Listed below are 11 crystals of four elements. For each, the minimum optical phonon frequency and Young's modulus were obtained by calculation with rigid-ion Morse in LAMMPS.

```
crystal     structure  min. optical phonon at Γ (cm⁻¹)  Young's modulus (GPa)
ZrSi2GeO8        C2/m                           -229.9                  349.0
BaCaZr2O6       Fm-3m                           -150.9                  258.2
SrCaTi2O6       Fm-3m                            -95.9                  252.7
Ba2SrZr3O9      P-3m1                             81.0                  258.7
Sr3ZrTi2O9     P4/mmm                             87.7                  254.5
Ba3ZrSn2O9      P-3m1                            105.9                  237.9
MgZnSn2O6          Cm                            110.3                   96.8
Ba3Ti2SnO9      P-3m1                            116.6                  223.7
BaTiFe2O6          R3                            117.9                  174.0
Ti2MnZnO6          R3                            142.8                  183.0
Li2TiCoO4        C2/m                            158.5                  117.9
```

- The highest minimum optical phonon frequency in the table belongs to Li2TiCoO4, with 158.5 cm⁻¹, and the lowest to ZrSi2GeO8, with -229.9 cm⁻¹.
- A higher minimum optical phonon frequency goes, as a rule, with a lower Young's modulus.
- A counterexample is provided by Ti2MnZnO6 and MgZnSn2O6. The minimum optical phonon frequency is 142.8 cm⁻¹ for Ti2MnZnO6 and 110.3 cm⁻¹ for MgZnSn2O6, so that of Ti2MnZnO6 is higher. The Young's modulus is 183.0 GPa for Ti2MnZnO6 and 96.8 GPa for MgZnSn2O6, so that of Ti2MnZnO6 is higher.

Imaginary phonon frequencies are listed as negative values in the table. Where such a value occurs, the structure is unstable in this form.